# Band gap and maximum atomic spin moment for a set of crystals that contain manganese

For 19 crystals that contain manganese we calculated the band gap and maximum atomic spin moment with mBJ, using VASP, and collected the results in the table below. The structures used here are not relaxed with the same method. They were relaxed earlier with r2SCAN. Unlike the other columns, the mean atomic mass does not come from the calculations but from the formula of each crystal.

<table>
<tr><th>crystal</th><th>band gap (eV)</th><th>max. spin moment of an atom (μB)</th><th>mean atomic mass (u)</th></tr>
<tr><td>CaMnO3 (Pnma)</td><td>1.70</td><td>2.498</td><td>28.6</td></tr>
<tr><td>MnO2 (P4_2nm)</td><td>1.69</td><td>2.519</td><td>29.0</td></tr>
<tr><td>BaMnO3 (R3m)</td><td>2.77</td><td>2.536</td><td>48.1</td></tr>
<tr><td>Mn2AlCo (F-43m)</td><td>0.00</td><td>3.320</td><td>48.9</td></tr>
<tr><td>MnCuO2 (P-1)</td><td>1.22</td><td>3.558</td><td>37.6</td></tr>
<tr><td>MnCdTe2 (Cm)</td><td>1.78</td><td>4.208</td><td>105.6</td></tr>
<tr><td>MnGaTe2I (P2/m)</td><td>0.33</td><td>4.223</td><td>101.4</td></tr>
<tr><td>MnGaSe2I (P2/m)</td><td>1.02</td><td>4.240</td><td>81.9</td></tr>
<tr><td>TiMnO3 (R3c)</td><td>1.73</td><td>4.441</td><td>30.2</td></tr>
<tr><td>MgMnO2 (P2_1/m)</td><td>3.11</td><td>4.467</td><td>27.8</td></tr>
<tr><td>ZrMnO3 (R-3)</td><td>3.25</td><td>4.513</td><td>38.8</td></tr>
<tr><td>MnGeO3 (R-3)</td><td>3.12</td><td>4.525</td><td>35.1</td></tr>
<tr><td>MnH4Cl2O2 (C2/m)</td><td>3.70</td><td>4.533</td><td>18.0</td></tr>
<tr><td>MnSnO3 (R-3)</td><td>1.82</td><td>4.533</td><td>44.3</td></tr>
<tr><td>MnGeO3 (R3c)</td><td>1.50</td><td>4.539</td><td>35.1</td></tr>
<tr><td>Mn3TeO6 (R-3)</td><td>1.84</td><td>4.557</td><td>38.8</td></tr>
<tr><td>CaMnC2O6 (R-3)</td><td>4.43</td><td>4.591</td><td>21.5</td></tr>
<tr><td>MnCO3 (R-3c)</td><td>4.53</td><td>4.600</td><td>23.0</td></tr>
<tr><td>MnSO4 (Cmcm)</td><td>4.03</td><td>4.628</td><td>25.2</td></tr>
</table>

As a rule, the maximum atomic spin moment is larger where the band gap is larger. This is a tendency, not a strict law. Compare BaMnO3 with MnGeO3 (R3c). Although BaMnO3 has the larger band gap (2.77 eV, against 1.50 eV), its maximum atomic spin moment of 2.536 μB is smaller than the 4.539 μB of MnGeO3 (R3c). CaMnO3 and TiMnO3 have nearly the same band gap (1.70 eV and 1.73 eV) but clearly different maximum atomic spin moments: 2.498 μB and 4.441 μB.